Table entries give the volume per atom and density for 11 crystals that contain boron. These values come from PBE calculations carried out in VASP. Mean atomic masses are taken from the formula of each crystal.

```
crystal            mean atomic mass (u)  volume per atom (Å³)  density (g/cm³)
CsTaB (Immm)                      108.2                  38.5             4.67
PtB (NiAs type)                   102.9                  11.8            14.46
AlB2Sb3 (I4/mmm)                   69.0                  27.5             4.17
HfSi2B4 (I4/mmm)                   39.7                  11.3             5.81
ZrB3 (Cu3Au type)                  30.9                  10.1             5.09
Al3BP2 (P-6m2)                     25.6                  24.9             1.71
Be2B2S5 (P4/mmm)                   22.2                  15.2             2.43
YB6 (Pm-3m)                        22.0                   9.8             3.71
Al3BN2 (Pmm2)                      20.0                  10.7             3.11
Al2BN3 (Imm2)                      17.8                   9.0             3.29
BF (Cmcm)                          14.9                   9.8             2.53
```

The volume per atom ranges from 9.0 Å³ for Al2BN3 to 38.5 Å³ for CsTaB. A higher mean atomic mass usually goes together with a larger volume per atom in this table. PtB and Al3BP2 run against this tendency. PtB has the higher mean atomic mass (102.9 u against 25.6 u), yet its volume per atom is smaller (11.8 Å³ against 24.9 Å³).